**Minimum optical phonon frequency, mean nearest-neighbour distance and band gap of crystals that contain oxygen**

Each row holds one of 15 crystals that contain oxygen, together with its minimum optical phonon frequency, mean nearest-neighbour distance and band gap. The values come from LDA calculations run in the unnamed code.

```json
[
  {"crystal": "BaTiO3", "structure": "R3m", "min. optical phonon at Γ (cm⁻¹)": 159.83, "mean nearest-neighbour distance (Å)": 2.057, "band gap (eV)": 2.15},
  {"crystal": "SiO2", "structure": "P3_221", "min. optical phonon at Γ (cm⁻¹)": 127.46, "mean nearest-neighbour distance (Å)": 1.608, "band gap (eV)": 5.83},
  {"crystal": "SiO2", "structure": "rutile", "min. optical phonon at Γ (cm⁻¹)": 217.76, "mean nearest-neighbour distance (Å)": 1.754, "band gap (eV)": 5.81},
  {"crystal": "Ba2ScHfO6", "structure": "Fm-3m", "min. optical phonon at Γ (cm⁻¹)": 57.44, "mean nearest-neighbour distance (Å)": 2.224, "band gap (eV)": 0.00},
  {"crystal": "GeO2", "structure": "rutile", "min. optical phonon at Γ (cm⁻¹)": 150.44, "mean nearest-neighbour distance (Å)": 1.870, "band gap (eV)": 1.91},
  {"crystal": "BaSiO3", "structure": "cubic perovskite", "min. optical phonon at Γ (cm⁻¹)": 182.32, "mean nearest-neighbour distance (Å)": 2.026, "band gap (eV)": 1.99},
  {"crystal": "BaNbO3", "structure": "cubic perovskite", "min. optical phonon at Γ (cm⁻¹)": 134.79, "mean nearest-neighbour distance (Å)": 2.188, "band gap (eV)": 0.00},
  {"crystal": "SrSiO3", "structure": "cubic perovskite", "min. optical phonon at Γ (cm⁻¹)": 253.48, "mean nearest-neighbour distance (Å)": 1.959, "band gap (eV)": 3.36},
  {"crystal": "BaPbO3", "structure": "R3m", "min. optical phonon at Γ (cm⁻¹)": 51.40, "mean nearest-neighbour distance (Å)": 2.293, "band gap (eV)": 0.00},
  {"crystal": "Ba2ScSnO6", "structure": "Fm-3m", "min. optical phonon at Γ (cm⁻¹)": 89.90, "mean nearest-neighbour distance (Å)": 2.213, "band gap (eV)": 0.00},
  {"crystal": "BaRuO3", "structure": "cubic perovskite", "min. optical phonon at Γ (cm⁻¹)": 148.10, "mean nearest-neighbour distance (Å)": 2.130, "band gap (eV)": 0.00},
  {"crystal": "SiPbO3", "structure": "cubic perovskite", "min. optical phonon at Γ (cm⁻¹)": 142.31, "mean nearest-neighbour distance (Å)": 1.988, "band gap (eV)": 1.86},
  {"crystal": "Ba2ScZrO6", "structure": "Fm-3m", "min. optical phonon at Γ (cm⁻¹)": 35.64, "mean nearest-neighbour distance (Å)": 2.234, "band gap (eV)": 0.00},
  {"crystal": "HfO2", "structure": "P4_2/nmc", "min. optical phonon at Γ (cm⁻¹)": 103.21, "mean nearest-neighbour distance (Å)": 2.051, "band gap (eV)": 4.48},
  {"crystal": "Ba2ScTiO6", "structure": "Fm-3m", "min. optical phonon at Γ (cm⁻¹)": 121.49, "mean nearest-neighbour distance (Å)": 2.137, "band gap (eV)": 0.00}
]
```

On the whole, band gap and mean nearest-neighbour distance move in opposite directions: where the band gap is larger, the mean nearest-neighbour distance tends to be smaller. Not every pair follows this. HfO2 has a larger band gap than GeO2, 4.48 eV against 1.91 eV, yet its mean nearest-neighbour distance is larger: 2.051 Å against 1.870 Å. The 9 crystals that contain barium have a mean band gap of 0.46 eV. For the others, the mean is 3.88 eV.